## Data: change in volume per atom, distance to the site's neighbours and density of states near the Fermi level of point defects in crystals that contain lanthanum

Calculated change in volume per atom, distance to the site's neighbours and density of states near the Fermi level of 12 point defects in crystals that contain lanthanum are given below. Method: PBE. Program: VASP.

```
crystal   crystal structure                                               defect  change in volume (%)  mean distance to neighbours (Å)  DOS within 0.4 eV of the Fermi level (states/eV per atom)
LaIr2As2             P4/nmm                           Sb-doped, cell of 30 atoms                  1.99                             2.71                                                       0.55
LaMnSi               P4/nmm                                             12.5% In                  1.90                             2.70                                                       0.92
LaNi2P2              I4/mmm                           Pt-doped, cell of 25 atoms                  1.75                             2.44                                                       0.46
LaSb2As3               Amm2  16.7% Sn, +1.5% biaxial strain in the (10-10) plane                  1.73                             3.06                                                       0.47
LaNi5                P6/mmm                                               25% Ba                  1.43                             3.14                                                       1.15
La2H5              I4_1/amd                                                10% F                  0.74                             2.66                                                       0.18
LaB5C                  P4mm                            N-doped, cell of 28 atoms                  0.25                             1.69                                                       0.27
La6SnPb              P4/mmm                                             16.7% Ca                  0.09                             3.58                                                       1.22
LaPt2Si2             P4/nmm                                             12.5% Pd                  0.02                             2.54                                                       0.49
LaB12                 Fm-3m                                              2.08% N                 -0.89                             1.76                                                       0.10
LaCu5                P6/mmm                            Y-doped, cell of 36 atoms                 -1.04                             3.17                                                       0.59
LaNi2As2             P4/nmm                                               25% Si                 -1.12                             2.41                                                       0.54
```

The table shows a tendency toward a larger distance to the site's neighbours in crystals with a higher density of states near the Fermi level. Against the tendency: density of states near the Fermi level 0.54 states/eV per atom for LaNi2As2 with 25% Si and 0.18 states/eV per atom for La2H5 with 10% F, distance to the site's neighbours 2.41 Å and 2.66 Å. The distance to the site's neighbours of LaNi2As2 with 25% Si is thus smaller despite its higher density of states near the Fermi level. Likewise, LaMnSi with 12.5% In has a higher density of states near the Fermi level than LaSb2As3 with 16.7% Sn (0.92 states/eV per atom against 0.47 states/eV per atom) and still a smaller distance to the site's neighbours (2.70 Å against 3.06 Å).